Using GPAW with GLLB-SC, the band gaps were calculated for 10 crystals that contain carbon, and the results are collected below. The crystal structures had been relaxed beforehand with PBEsol. The mean atomic mass column follows from the formulas and is not an outcome of the calculations.

```
crystal        structure  mean atomic mass (u)  band gap (eV)
BaSnC2S2N2Cl2         Pm                  44.3            4.1
Si3C3N8               Pm                  16.6            4.0
SnC                 P3m1                  65.4            1.3
Si5Ge2C3              C2                  32.2            1.1
ZrSi4C5              I-4                  26.4            3.2
Sr6TeCN2          P4/mmm                  69.3            1.3
MgCN2               R-3m                  16.1            6.2
LiC                 Immm                   9.5            5.8
NaCO2             P2_1/c                  16.7            5.7
Si5PbC6             P3m1                  35.0            0.7
```

Among the crystals listed, MgCN2 has the largest band gap (6.2 eV) and Si5PbC6 the smallest (0.7 eV). As a rule, though not without exception, the crystals with a larger band gap show a lower mean atomic mass. The tendency does not hold for Sr6TeCN2 compared with Si5PbC6. Although the band gap of Sr6TeCN2 is larger, 1.3 eV as opposed to 0.7 eV, its mean atomic mass of 69.3 u is higher than the 35.0 u of Si5PbC6.